Each row of the table is one of 7 films with (11-20) faces that contain nitrogen. The columns hold work function and density of states near the Fermi level, and these were computed in GPAW with LDA. A different method, PBEsol, was used to relax the structures first.

| crystal | crystal structure | film | work function (eV) | DOS within 0.2 eV of the Fermi level (states/eV per atom) |
|---|---|---|---|---|
| TiVCN(11-20) | R3m | 8.8 Å | 4.1 | 0.4 |
| TaN(11-20) | WC type | 7.3 Å | 4.7 | 0.5 |
| NbN(11-20) | WC type | 7.3 Å | 4.3 | 0.5 |
| WN(11-20) | WC type | 8.5 Å | 4.8 | 0.5 |
| Ca2N(11-20) | R-3m | 5.3 Å | 2.6 | 0.6 |
| WMoN(11-20) | R3m | 4.3 Å | 4.5 | 0.8 |
| TaNbN2(11-20) | P-6m2 | 4.4 Å | 4.3 | 0.9 |

The largest work function in this set belongs to WN(11-20), and the smallest work function belongs to Ca2N(11-20). Their values are 4.8 eV and 2.6 eV. Put the density of states near the Fermi level column next to the work function column and no pattern appears. In this set there is no clear link between them.